For 12 films with (0001) faces, surface energy and work function were calculated with PBE using GPAW 26.7.0 and are tabulated below.

| crystal | crystal structure | film | surface energy (J/m²) | work function (eV) |
|---|---|---|---|---|
| TaSi2(0001) | P6_222 | 4.4 Å | 2.1 | 4.35 |
| TiNi3(0001) | P6_3/mmc | 6.2 Å | 2.1 | 4.93 |
| In3Cd(0001) | P6_3/mmc | 8.1 Å | 0.3 | 3.90 |
| Ti3Sn(0001) | P6_3/mmc | 7.1 Å | 1.6 | 4.20 |
| K(0001) | hcp | 11.7 Å | 0.1 | 2.46 |
| Mg3Cd(0001) | P6_3/mmc | 7.7 Å | 0.6 | 3.85 |
| Al3Ni2(0001) | P-3m1 | 14.8 Å | 1.7 | 4.34 |
| Al(0001) | P6_3/mmc | 11.8 Å | 0.8 | 4.06 |
| Ag(0001) | P6_3/mmc | 4.8 Å | 0.7 | 4.58 |
| Lu(0001) | hcp | 8.2 Å | 1.1 | 3.28 |
| Rh(0001) | hcp | 17.5 Å | 2.0 | 5.19 |
| Zr(0001) | hcp | 7.8 Å | 1.6 | 4.21 |

Crystals with a larger work function mostly have a higher surface energy. The trend does not hold for Ag(0001) and Ti3Sn(0001). Ag(0001) has the larger work function, 4.58 eV against 4.20 eV, but its surface energy is lower, 0.7 J/m² against 1.6 J/m². The largest work function belongs to Rh(0001), at 5.19 eV. The smallest work function belongs to K(0001), at 2.46 eV.